The numbers below are calculated, not measured. They give density of states near the Fermi level, distance to the site's neighbours and change in volume per atom for 10 point defects in crystals that contain calcium, from PBEsol runs in Quantum ESPRESSO 7.5.

```
crystal      crystal structure                      defect  DOS within 0.4 eV of the Fermi level (states/eV per atom)  mean distance to neighbours (Å)  change in volume (%)
CaHfNi10                P6/mmm                      10% Cd                                                      0.991                             2.54                 6.196
CaLi2              cubic Laves  Ba-doped, cell of 24 atoms                                                      0.773                             3.74                 2.639
CaPd2              cubic Laves                    12.5% Na                                                      0.484                             3.17                −0.586
CaAl2              cubic Laves                      25% Zr                                                      0.466                             3.22                −5.351
CaPdPb                   P-62m                    16.7% Au                                                      0.453                             3.00                 1.293
Ca2Ge2Sn                P4/mbm                    12.5% Sb                                                      0.357                             2.66                 2.813
Ca3Cu2Cl2O4             I4/mmm                       25% P                                                      0.323                             2.21                16.684
CaSi2                     R-3m                      25% Al                                                      0.299                             2.36                 5.658
CaIn2Si2                  P4mm                      25% La                                                      0.214                             3.25                 0.875
CaCuP                 P6_3/mmc  Ge-doped, cell of 24 atoms                                                      0.155                             2.36                 1.520
```

Crystals with a larger change in volume per atom mostly have a smaller distance to the site's neighbours. It's a tendency, not a rule. The trend breaks for Ba-doped CaLi2 and CaPd2 with 12.5% Na. Their changes in volume per atom are 2.639 % and −0.586 %, their distances to the site's neighbours 3.74 Å and 3.17 Å. So Ba-doped CaLi2 has the larger change in volume per atom but a larger distance to the site's neighbours.